## Crystals that contain calcium compared by band gap and volume per atom

Below are 11 crystals that contain calcium. Their band gap and volume per atom were calculated using r2SCAN as implemented in VASP 6.6.1. The mean atomic mass column is derived from the formula and is not a result of the runs.

| crystal | structure | mean atomic mass (u) | band gap (eV) | volume per atom (Å³) |
|---|---|---|---|---|
| CaTiAl2O6 | R32 | 23.8 | 2.5 | 9.63 |
| CaHfS3 | P3m1 | 62.9 | 1.4 | 22.00 |
| CaFe2As2 | I4/mmm | 60.3 | 0.0 | 16.22 |
| CaLiGa | P-6m2 | 38.9 | 0.0 | 23.21 |
| Ca2ZrTiO6 | C2/m | 31.5 | 3.3 | 12.19 |
| Sr2CaBi2 | P-3m1 | 126.7 | 0.5 | 38.87 |
| CaBrCl | half-Heusler | 51.8 | 4.9 | 27.70 |
| CaSiGe | R3m | 46.9 | 0.0 | 23.14 |
| SrCaZrNbO6 | F-43m | 40.8 | 0.0 | 13.53 |
| CaWS4 | I4_1/a | 58.7 | 1.2 | 24.45 |
| CaGa6 | Pm-3m | 65.5 | 0.0 | 29.24 |

The volume per atom generally follows the mean atomic mass: where one is higher, the other is usually larger. One exception is CaHfS3, whose mean atomic mass of 62.9 u is higher than the 51.8 u of CaBrCl, whilst its volume per atom, 22.00 Å³, is smaller than 27.70 Å³. CaFe2As2 and CaLiGa are a further exception: CaFe2As2 has the higher mean atomic mass (60.3 u against 38.9 u), yet its volume per atom is smaller (16.22 Å³ against 23.21 Å³). At the top end, Sr2CaBi2 reaches a volume per atom of 38.87 Å³, and at the bottom end CaTiAl2O6 has 9.63 Å³.